The table lists 6 sheets that contain sulfur with their mean nearest-neighbour distance and maximum atomic spin moment. All values were calculated with PBEsol in VASP 6.6.1.

```json
[
  {"crystal": "MnBi2S4", "mean nearest-neighbour distance (Å)": 2.65, "max. spin moment of an atom (μB)": 4.3},
  {"crystal": "Nb2CrS6", "mean nearest-neighbour distance (Å)": 2.37, "max. spin moment of an atom (μB)": 2.7},
  {"crystal": "CrS2", "mean nearest-neighbour distance (Å)": 2.32, "max. spin moment of an atom (μB)": 2.2},
  {"crystal": "NiPS3", "mean nearest-neighbour distance (Å)": 2.12, "max. spin moment of an atom (μB)": 1.1},
  {"crystal": "Hf4VSnS12", "mean nearest-neighbour distance (Å)": 2.47, "max. spin moment of an atom (μB)": 0.9},
  {"crystal": "VMoTeS3", "mean nearest-neighbour distance (Å)": 2.40, "max. spin moment of an atom (μB)": 0.0}
]
```

For these crystals, the maximum atomic spin moment and the mean nearest-neighbour distance appear to be unrelated.